**Summary of mean nearest-neighbour distance and density in crystals of space group I4/mmm**

Below are 12 crystals of space group I4/mmm with their mean nearest-neighbour distance and density, all computed at the MACE-MPA-0+D3(BJ) level using MACE 0.3.16.

```json
[
  {"crystal": "TlO", "mean nearest-neighbour distance (Å)": 2.320, "density (g/cm³)": 8.847},
  {"crystal": "Ba3Pb2O7", "mean nearest-neighbour distance (Å)": 2.309, "density (g/cm³)": 7.536},
  {"crystal": "HgBr", "mean nearest-neighbour distance (Å)": 2.597, "density (g/cm³)": 7.375},
  {"crystal": "Sr3Hf2O7", "mean nearest-neighbour distance (Å)": 2.188, "density (g/cm³)": 6.888},
  {"crystal": "SrLi2Ta2O7", "mean nearest-neighbour distance (Å)": 2.045, "density (g/cm³)": 6.621},
  {"crystal": "Sr3Sn2O7", "mean nearest-neighbour distance (Å)": 2.175, "density (g/cm³)": 5.881},
  {"crystal": "LiAgO", "mean nearest-neighbour distance (Å)": 1.976, "density (g/cm³)": 5.477},
  {"crystal": "Sr3Zr2O7", "mean nearest-neighbour distance (Å)": 2.209, "density (g/cm³)": 5.080},
  {"crystal": "SrO2", "mean nearest-neighbour distance (Å)": 1.862, "density (g/cm³)": 4.597},
  {"crystal": "LiCuO", "mean nearest-neighbour distance (Å)": 1.884, "density (g/cm³)": 4.227},
  {"crystal": "K2MnF4", "mean nearest-neighbour distance (Å)": 2.266, "density (g/cm³)": 2.905},
  {"crystal": "AlO", "mean nearest-neighbour distance (Å)": 1.914, "density (g/cm³)": 2.891}
]
```

The highest density in the table belongs to TlO (8.847 g/cm³), the lowest to AlO (2.891 g/cm³). Crystals with a larger mean nearest-neighbour distance tend to have a higher density as well.

Compare K2MnF4 and SrLi2Ta2O7: K2MnF4 has the larger mean nearest-neighbour distance, 2.266 Å against 2.045 Å, yet its density of 2.905 g/cm³ is lower than the 6.621 g/cm³ found for SrLi2Ta2O7. Another exception is Sr3Zr2O7. Compared with Sr3Sn2O7, it has a larger mean nearest-neighbour distance, 2.209 Å against 2.175 Å, yet a density that is lower, 5.080 g/cm³ against 5.881 g/cm³.